**Calculated maximum zone-centre phonon frequency without LO shift, formation energy, shear modulus and bulk modulus of crystals that contain hafnium**

The table lists the maximum zone-centre phonon frequency without LO shift, formation energy, shear modulus and bulk modulus of 13 crystals that contain hafnium, calculated with MACE-MPA-0 in MACE.

```
crystal            max. phonon at Γ, no LO shift (cm⁻¹)  formation energy (eV/atom)  shear modulus (GPa)  bulk modulus (GPa)
HfTiCN (R-3m)                                    633.74                       −1.37                176.0               261.9
Sc2Hf3C4O (R3m)                                  645.44                       −1.28                136.9               204.9
HfV2CN2 (P3m1)                                   523.60                       −1.02                132.9               265.8
Zr4HfTiN6 (Pm)                                   510.78                       −1.74                131.9               256.4
HfTiTaSi6 (P2)                                   378.82                       −0.48                118.8               193.8
HfNbSi2Ge2 (C2)                                  309.17                       −0.43                102.7               168.1
HfTiSi4 (F222)                                   334.23                       −0.49                 94.7               153.7
Hf3TiB4 (Cmmm)                                   501.30                       −0.39                 91.6               183.2
HfTaC2 (P-6m2)                                   539.78                       −0.60                 79.0               255.2
ZrHfIrP (Pm)                                     278.23                       −1.09                 67.5               162.9
HfRuPb2O6 (C2/m)                                 715.03                       −1.92                 57.0               159.2
SrHfSi3O9 (P-6c2)                               1057.70                       −3.23                 52.2               103.1
HfNb2O6 (C222)                                   658.99                       −2.69                 10.2                50.3
```

Hf3TiB4 shows the highest formation energy, −0.39 eV/atom. At the other end, SrHfSi3O9 has the lowest formation energy, −3.23 eV/atom. There is a tendency for the formation energy to be lower where the maximum zone-centre phonon frequency without LO shift is higher. The tendency does not hold for Hf3TiB4 and ZrHfIrP. Although Hf3TiB4 has a higher maximum zone-centre phonon frequency without LO shift, 501.30 cm⁻¹ compared with 278.23 cm⁻¹, its formation energy of −0.39 eV/atom is higher than the −1.09 eV/atom of ZrHfIrP. Averaged over the 4 crystals that contain oxygen, the formation energy is −2.28 eV/atom, against −0.85 eV/atom for the rest. The maximum zone-centre phonon frequency without LO shift is almost equal for Zr4HfTiN6 (510.78 cm⁻¹) and Hf3TiB4 (501.30 cm⁻¹), whereas the formation energy is −1.74 eV/atom and −0.39 eV/atom, respectively.